Take 6 films with (100) faces. Their minimum direct gap, ionisation energy, surface energy and electron affinity were worked out with PBEsol in GPAW, and that is what the table shows.

| crystal | crystal structure | film | minimum direct gap (eV) | ionisation energy (eV) | surface energy (J/m²) | electron affinity (eV) |
|---|---|---|---|---|---|---|
| Sr4BiSb(100) | I4mm | 5.0 Å | 0.360 | 2.361 | 0.4 | 2.20 |
| AlIn4As3P2(100) | C2 | 18.7 Å | 0.917 | 4.454 | 0.9 | 3.55 |
| ZnHg2Te2Se(100) | Imm2 | 6.6 Å | 0.816 | 5.044 | 0.2 | 4.23 |
| InBAsP(100) | Pmn2_1 | 5.5 Å | 0.544 | 5.134 | 0.8 | 4.77 |
| SiGeO4(100) | C2/m | 13.1 Å | 0.539 | 6.413 | 1.9 | 6.03 |
| SiO2(100) | P4_32_12 | 12.6 Å | 2.651 | 6.566 | 2.0 | 3.92 |

The ionisation energy and the surface energy go the same way on the whole, in that the higher the one, the higher the other, as a rule rather than without fail. An exception is ZnHg2Te2Se(100): its ionisation energy is higher than that of Sr4BiSb(100) (5.044 eV against 2.361 eV), yet its surface energy is lower (0.2 J/m² against 0.4 J/m²).